## Calculated density of states near the Fermi level and net spin moment per atom for crystals that contain hafnium

Calculated with LDA in GPAW: density of states near the Fermi level and net spin moment per atom for 9 crystals that contain hafnium. Relaxation of the structures was done earlier, with PBE. The mean atomic mass is fixed by the formula and is not a result of the runs.

| crystal | structure | mean atomic mass (u) | DOS within 0.2 eV of the Fermi level (states/eV per atom) | net moment per atom (μB) |
|---|---|---|---|---|
| ZrHfCr2N4 | Cmmm | 53.7 | 0.4 | 0.706 |
| Sr2HfRuO6 | C2/m | 55.1 | 0.3 | 0.199 |
| Zr2HfVN4 | Pmm2 | 58.5 | 0.5 | 0.100 |
| HfCrN2 | P4/mmm | 64.6 | 0.4 | 0.698 |
| HfVNiSi2 | I-4m2 | 68.9 | 1.0 | 0.000 |
| HfCoNiSi2 | I-4m2 | 70.5 | 0.8 | 0.000 |
| HfRuPb2O6 | C2/m | 79.0 | 0.4 | 0.198 |
| HfFeGe | P-62m | 102.3 | 0.8 | 0.196 |
| Hf2CoPt3Si4 | P-4m2 | 111.3 | 0.6 | 0.023 |

The 3 crystals that contain nitrogen have a mean net spin moment per atom of 0.501 μB, the rest 0.103 μB. On the whole, net spin moment per atom runs against density of states near the Fermi level: the higher the density of states near the Fermi level, the smaller the net spin moment per atom, with exceptions. Compare ZrHfCr2N4 and Sr2HfRuO6. ZrHfCr2N4 has a higher density of states near the Fermi level (0.4 states/eV per atom vs 0.3 states/eV per atom), but its net spin moment per atom is larger: 0.706 μB vs 0.199 μB.